Calculated mean nearest-neighbour distance and density of crystals that contain lanthanum

This table contains 12 crystals that contain lanthanum. Their mean nearest-neighbour distance and density were computed with PET-OMAD-S in UPET 0.3.1. No calculation is involved in the mean atomic mass, which is given by the formula of each crystal.

| crystal | structure | mean nearest-neighbour distance (Å) | mean atomic mass (u) | density (g/cm³) |
|---|---|---|---|---|
| LaY3 | Cu3Au type | 3.5603 | 101.4 | 5.277 |
| KLaTe2 | R-3m | 3.2833 | 108.3 | 4.767 |
| Ba3LaAs2 | Immm | 3.2812 | 116.8 | 5.691 |
| LaYSe2 | P4/mmm | 2.9291 | 96.4 | 6.359 |
| La3Ag3Si2Ge | P-6 | 2.8465 | 96.6 | 7.335 |
| La3CI5 | P-1 | 2.7760 | 118.1 | 5.417 |
| LaIr2As2 | P4/nmm | 2.6255 | 134.6 | 12.121 |
| La4NiO8 | Cmmm | 2.0845 | 57.1 | 6.917 |
| LaGaO3 | R-3c | 2.0730 | 51.3 | 7.133 |
| LaTiAlSnO6 | F-43m | 2.0666 | 42.8 | 6.277 |
| LaCuO2 | R-3m | 1.9517 | 58.6 | 5.405 |
| LaLuV2O8 | I-4m2 | 1.8214 | 45.3 | 5.296 |

Values of density extend from 4.767 g/cm³, calculated for KLaTe2, up to 12.121 g/cm³, calculated for LaIr2As2. Within this set, the density gives no clear indication of the mean nearest-neighbour distance. La3CI5 and LaCuO2 have nearly the same density (5.417 g/cm³ and 5.405 g/cm³), but clearly different values of mean nearest-neighbour distance (2.7760 Å and 1.9517 Å).